## Table of band gaps: crystals with the wurtzite structure

Using Quantum ESPRESSO at the r2SCAN level, I obtained the band gaps of 7 crystals with the wurtzite structure, as listed below. The structures used here had already been relaxed with PBE. Unlike the other columns, the mean atomic mass comes from the formula and not from any calculation.

```
crystal,band gap (eV),mean atomic mass (u)
ZnS,2.600,48.7
CuI,1.645,95.2
CdS,1.401,72.2
BP,1.271,20.9
ZnO,1.191,40.7
CuCl,1.031,49.5
HgS,0.000,116.3
```

Knowing the band gap of a crystal in this table tells me little about its mean atomic mass.